Using PBEsol as implemented in VASP, we computed the volume per atom and density of 8 crystals that contain tin. The table below summarizes these values. Unlike the other columns, the mean atomic mass comes from the formula rather than from the calculations.

| crystal | volume per atom (Å³) | mean atomic mass (u) | density (g/cm³) |
|---|---|---|---|
| GeSn4Pb7 (Cm) | 37.42 | 166.5 | 7.4 |
| SnSe (Pnma) | 25.69 | 98.8 | 6.4 |
| GeSnSeS3 (C2/m) | 22.03 | 61.1 | 4.6 |
| NaSnS2 (P4/mmm) | 20.62 | 51.5 | 4.1 |
| Si4SnC (P2/c) | 17.77 | 40.5 | 3.8 |
| Si5Sn3C4 (P3m1) | 16.00 | 45.4 | 4.7 |
| Ca2TaSnO6 (P4/mmm) | 13.18 | 47.6 | 6.0 |
| La2ZnSnO6 (P4/mmm) | 12.85 | 55.8 | 7.2 |

The highest density in the table belongs to GeSn4Pb7 (7.4 g/cm³), and the lowest belongs to Si4SnC (3.8 g/cm³). As a rule, though not without exceptions, a higher mean atomic mass goes along with a higher density in this set. The trend does not hold for GeSnSeS3 and Ca2TaSnO6. Although the mean atomic mass of GeSnSeS3, 61.1 u, is higher than that of Ca2TaSnO6, 47.6 u, its density is lower, at 4.6 g/cm³ against 6.0 g/cm³. Although the atoms of GeSnSeS3 are heavier, it is the less dense of the two, because they take up more room, with a volume per atom of 22.03 Å³ against 13.18 Å³ for Ca2TaSnO6.